### Shear modulus and elastic constant C12 of crystals of three elements

I ran PBEsol calculations in VASP on 18 crystals of three elements to get their shear modulus and elastic constant C12. The table gives the results.

| crystal | shear modulus (GPa) | C12 (GPa) |
|---|---|---|
| TiTa2Si2 (P4/mbm) | 136 | 104 |
| ZrVB2 (P4/mmm) | 113 | 171 |
| Al2BN3 (P3m1) | 112 | 193 |
| AlGa4N5 (I-4) | 109 | 116 |
| NbSiBi (P4/nmm) | 89 | 92 |
| TaNbP2 (P4/mmm) | 88 | 216 |
| TiFeTe (half-Heusler) | 81 | 92 |
| ZrRuTe (half-Heusler) | 67 | 109 |
| Sr3ZnO4 (Pm-3m) | 60 | 53 |
| Sr3NiO4 (Pm-3m) | 54 | 58 |
| LuScO3 (P3m1) | 40 | 171 |
| Zr2N2O (I4/mmm) | 39 | 132 |
| SrCa2Se3 (P-3m1) | 32 | 26 |
| Al4Sb3As (R3m) | 30 | 36 |
| BaAlGa (P-6m2) | 26 | 33 |
| RbLiS (P6_3/mmc) | 19 | 16 |
| InAuTe2 (I-42d) | 16 | 44 |
| Na2Cd3S4 (P-43m) | 14 | 32 |

In this set the elastic constant C12 is lowest for RbLiS (16 GPa) and highest for TaNbP2 (216 GPa). Where the shear modulus is higher, the elastic constant C12 tends to be higher too, with some exceptions.

Compare NbSiBi with LuScO3: the first has the higher shear modulus (89 GPa against 40 GPa) and still the lower elastic constant C12 (92 GPa against 171 GPa). I note that NbSiBi and TaNbP2 share nearly the same shear modulus (89 GPa, 88 GPa) but differ clearly in elastic constant C12 (92 GPa, 216 GPa).